For 14 crystals that contain tantalum, the volume per atom and minimum optical phonon frequency were calculated in SevenNet with SevenNet-l3i5+D3(BJ), and the table collects the results. The mean atomic mass came from the formula, not from the calculations.

| crystal | volume per atom (Å³) | mean atomic mass (u) | min. optical phonon at Γ (cm⁻¹) |
|---|---|---|---|
| TaNbP2 (Imm2) | 15.540 | 83.95 | 133 |
| LaTaPb2O6 (R-3) | 15.529 | 83.03 | 49 |
| TaAlPb2O6 (P4/mmm) | 12.356 | 71.83 | 45 |
| CsNaTa2O6 (P4/mmm) | 13.175 | 61.38 | −108 |
| LaYTa2O8 (P2) | 13.103 | 59.81 | 106 |
| NaSr2Ta3O10 (P4/mmm) | 14.680 | 56.32 | −95 |
| TaSbO5 (P2/m) | 13.923 | 54.67 | −74 |
| YScTa2O8 (C2) | 11.740 | 51.98 | 107 |
| Sr2ScTaO6 (P4/mmm) | 13.422 | 49.71 | −52 |
| NaLiTa2O6 (P4/mmm) | 12.373 | 48.78 | −193 |
| LiTaNbAgO6 (R3) | 12.297 | 48.47 | 80 |
| K4TaSbO6 (P3) | 17.073 | 46.26 | 68 |
| RbLiTaNbO6 (R3m) | 13.174 | 46.23 | 47 |
| Li2TaNbO6 (C2) | 11.898 | 38.37 | 35 |

In this set, the mean atomic mass did not follow the minimum optical phonon frequency in any recognisable pattern. The lowest minimum optical phonon frequency in the table belonged to NaLiTa2O6 (−193 cm⁻¹), the highest to TaNbP2 (133 cm⁻¹).

In the phonon table, negative frequencies stood for imaginary ones, which meant that the structure was not stable in this form.